This memo covers 7 crystals of space group I4_1/amd. Their maximum instantaneous d-shell moment and maximum lasting d-shell moment come from PBEsol+DMFT calculations run in w2dynamics 1.1.5 on the bands of Quantum ESPRESSO 7.5 and are given in the table that follows. Structural relaxation was done separately, with r2SCAN, ahead of the calculations reported here. The calculations assume a paramagnet at 600 K. Unlike the other columns, the mean atomic mass needs no calculation, since the formula alone determines it.

\begin{tabular}{lrrr}
\hline
crystal & mean atomic mass (u) & max. instantaneous moment of a d shell (μB) & max. lasting moment of a d shell (μB) \\
\hline
Al2Ni & 37.55 & 0.9 & 0.035 \\
Al2Co & 37.63 & 1.3 & 0.160 \\
TiS2 & 37.33 & 1.5 & 0.000 \\
NbB2 & 38.18 & 1.7 & 0.075 \\
HfNiN2 & 66.30 & 1.8 & 1.735 \\
MnB & 32.87 & 2.3 & 1.318 \\
Mn3GaCo4 & 58.78 & 3.5 & 3.254 \\
\hline
\end{tabular}

Sorting by maximum instantaneous d-shell moment and by maximum lasting d-shell moment gives broadly similar orders, since crystals with a larger maximum instantaneous d-shell moment tend to have a larger maximum lasting d-shell moment. A counterexample: TiS2 (maximum instantaneous d-shell moment 1.5 μB, maximum lasting d-shell moment 0.000 μB) and Al2Ni (maximum instantaneous d-shell moment 0.9 μB, maximum lasting d-shell moment 0.035 μB). The maximum instantaneous d-shell moment of TiS2 is larger, yet its maximum lasting d-shell moment is smaller. The largest maximum instantaneous d-shell moment in the table belongs to Mn3GaCo4, and the smallest maximum instantaneous d-shell moment belongs to Al2Ni.